# Calculated volume per atom and density for crystals that contain barium

The numbers below are calculated, not measured. They give volume per atom and density for 14 crystals that contain barium, from PBE runs in VASP 6.6.1. The mean atomic mass follows from the formula alone. The calculations don't give it.

```
crystal	volume per atom (Å³)	mean atomic mass (u)	density (g/cm³)
BaAg5 (P6/mmm)	23.4	113	8.0
BaSe2 (C2/c)	34.0	98	4.8
BaCdSbF (P4/nmm)	26.6	98	6.1
BaGe3 (R-3m)	25.6	89	5.8
Ba2AgSi3 (Fddd)	26.8	78	4.8
Ba2NaLiAs2 (P-62m)	29.6	76	4.3
BaIrO3 (cubic perovskite)	13.6	76	9.2
Ba2Hf2SO5 (Pmmm)	16.7	74	7.4
BaSrIrO4 (I4mm)	15.1	69	7.6
BaNaHfBiO6 (F-43m)	14.7	64	7.3
Ba2WTeO8 (I-4)	17.7	60	5.6
Ba3Ti2RuO9 (P4/mmm)	13.0	50	6.4
Ba3Ti2NbO9 (P-3m1)	13.5	50	6.1
BaSr2Ti3O9 (Cmmm)	12.5	40	5.3
```

If you sort by volume per atom, the mean atomic mass mostly rises along with it. A larger volume per atom tends to mean a higher mean atomic mass. It doesn't hold for every pair. Ba2NaLiAs2 has a volume per atom of 29.6 Å³ and BaAg5 one of 23.4 Å³. Still, the mean atomic mass of Ba2NaLiAs2 (76 u) is lower than that of BaAg5 (113 u). Group the crystals by whether they contain oxygen. The 8 that do have a mean volume per atom of 14.6 Å³. The others come to 27.7 Å³. BaSr2Ti3O9 has the smallest volume per atom here, 12.5 Å³. At the other end is BaSe2, with 34.0 Å³.